### Calculated elastic constant C12 and shear modulus of crystals that contain gallium

For 16 crystals that contain gallium, the elastic constant C12 and shear modulus given below were calculated with PBEsol+D3, using SIESTA.

| crystal | structure | C12 (GPa) | shear modulus (GPa) |
|---|---|---|---|
| Ga2TeSe | P-6m2 | 22 | 19.41 |
| Ga2TeSe | R3m | 24 | 18.87 |
| MgGaInSe4 | R3m | 41 | 10.61 |
| Ga3AlAs4 | P-43m | 54 | 41.74 |
| ZnGa2O4 | spinel | 160 | 81.06 |
| GaAlN2 | P3m1 | 138 | 112.66 |
| GaN | zinc blende | 141 | 100.24 |
| GaAlSb2 | P3m1 | 37 | 29.95 |
| GaAs | zinc blende | 52 | 42.67 |
| GaIn3Te4 | P3m1 | 20 | 13.44 |
| GaP | zinc blende | 59 | 49.84 |
| AlGa2Sb3 | P3m1 | 34 | 31.12 |
| AlGa2As3 | P3m1 | 45 | 41.52 |
| Ga2TeSe | P3m1 | 24 | 18.57 |
| Ga3BAs4 | P-43m | 57 | 51.62 |
| GaTlSe2 | I4/mcm | 24 | 19.88 |

Of the crystals listed, ZnGa2O4 has the highest elastic constant C12 (160 GPa) and GaIn3Te4 the lowest (20 GPa). Crystals with a higher shear modulus generally have a higher elastic constant C12 as well.

Contrary to this tendency, the elastic constant C12 of Ga2TeSe (P-6m2) (22 GPa) is lower than that of MgGaInSe4 (41 GPa), even though the shear modulus of Ga2TeSe (P-6m2) (19.41 GPa) is higher than that of MgGaInSe4 (10.61 GPa). The 4 crystals that contain tellurium have a mean elastic constant C12 of 22 GPa, the others a mean of 70 GPa. Along GaN 141 GPa, GaP 59 GPa, GaAs 52 GPa, one element descends its group, and each step lowers the elastic constant C12.